Density of states near the Fermi level, Fermi velocity and lattice parameter a across crystals with the Heusler structure

The density of states near the Fermi level, Fermi velocity and lattice parameter a in this table came from r2SCAN calculations run in GPAW, one for each of the 12 crystals with the Heusler structure.

```
crystal,DOS within 0.2 eV of the Fermi level (states/eV per atom),mean Fermi velocity (×10⁵ m/s),a (Å)
Ni2SiGe,0.4,6.7,5.74
Co2CuSn,0.7,3.2,5.88
NbAlCo2,0.2,4.6,5.94
Al2NiMo,0.8,4.3,6.00
NbCo2Ir,1.1,3.2,6.03
NbCo2Pt,0.9,3.5,6.07
LiIr2Sn,0.2,10.2,6.17
ScRuGe2,0.5,4.6,6.32
Al2CdPd,0.5,7.2,6.37
LiMg2Pt,0.4,8.6,6.39
LiLu2Pt,0.7,3.3,6.85
LaInAg2,0.4,6.7,7.20
```

Among the 4 crystals that contain cobalt, the average Fermi velocity was 3.6 ×10⁵ m/s, against 6.5 ×10⁵ m/s among all the others. Crystals whose density of states near the Fermi level was higher usually had a Fermi velocity that was lower, with some exceptions. Take Al2CdPd and NbAlCo2. Al2CdPd had a higher density of states near the Fermi level (0.5 states/eV per atom vs. 0.2 states/eV per atom) but a higher Fermi velocity (7.2 ×10⁵ m/s vs. 4.6 ×10⁵ m/s), which went against the trend.